Crystals of space group R-3m: elastic constant C12, Grüneisen parameter, mean nearest-neighbour distance and heat capacity at 300 K

This page collects calculated elastic constant C12, Grüneisen parameter, mean nearest-neighbour distance and heat capacity at 300 K for 8 crystals of space group R-3m. The calculations used PET-OMAD-S as implemented in UPET.

| crystal | C12 (GPa) | Grüneisen parameter at 300 K | mean nearest-neighbour distance (Å) | isobaric heat capacity at 300 K (J/(K·mol of atoms)) |
|---|---|---|---|---|
| ScAlIn2N4 | 137.6 | 2.0 | 2.1995 | 20.21 |
| AlAg | 77.6 | 2.1 | 2.7603 | 24.32 |
| AgBiS2 | 55.0 | 2.5 | 2.7455 | 25.31 |
| Ba2CuClO2 | 38.8 | 1.1 | 2.2943 | 22.71 |
| Mg2PI | 28.4 | 1.7 | 2.7293 | 23.91 |
| Sb | 25.0 | 0.9 | 2.9266 | 24.62 |
| Ba2AsCl | 18.2 | 1.9 | 3.2455 | 25.62 |
| SnPbTe2 | 17.9 | 3.0 | 3.1649 | 26.83 |

The mean nearest-neighbour distance and the heat capacity at 300 K tend to rise together: where the mean nearest-neighbour distance is larger, the heat capacity at 300 K is usually higher. AlAg and AgBiS2 break the pattern. AlAg has the larger mean nearest-neighbour distance, 2.7603 Å to 2.7455 Å, but its heat capacity at 300 K is lower, 24.32 J/(K·mol of atoms) to 25.31 J/(K·mol of atoms). Across the table the mean nearest-neighbour distance ranges from 2.1995 Å for ScAlIn2N4 to 3.2455 Å for Ba2AsCl.